Below are density and mean nearest-neighbour distance for 18 crystals that contain zirconium. The values were computed with PBE, using VASP.

```
crystal             density (g/cm³)  mean nearest-neighbour distance (Å)
BaZrSnPbO6 (F-43m)             7.39                                2.260
Sr2ZrIrO6 (P4/mmm)             6.75                                2.191
Ca4Zr4S11O (P1)                3.40                                2.515
Zr2HfTi3H6 (Pm)                6.14                                1.921
ZrSiO4 (P-42_1m)               4.86                                1.847
Zr5TiN6 (C2/m)                 6.92                                2.248
ZrTiNbO6 (P3m1)                5.82                                2.110
ZrHfC2 (R-3m)                  9.52                                2.336
ZrPbSe3 (P4mm)                 5.63                                2.651
SrZrPd4Si4 (P4mm)              6.79                                2.557
ZrTi3O8 (P2)                   4.54                                1.903
Sr3Zr2HfO9 (P-3m1)             5.89                                2.250
ZrFe2Si2 (I4/mmm)              6.23                                2.382
PbZrO3 (I4/m)                  6.40                                2.041
Zr3Sn2Pb5O15 (R3m)             8.03                                2.136
Zr2Nb2MoC5 (R-3m)              7.41                                2.259
ZrSi2C3 (P6_3mc)               4.10                                1.948
ZrHfO4 (P2_1/c)                7.17                                2.097
```

ZrPbSe3 has the largest mean nearest-neighbour distance in the table (2.651 Å), ZrSiO4 the smallest (1.847 Å). Sorting by mean nearest-neighbour distance gives no clear pattern in density.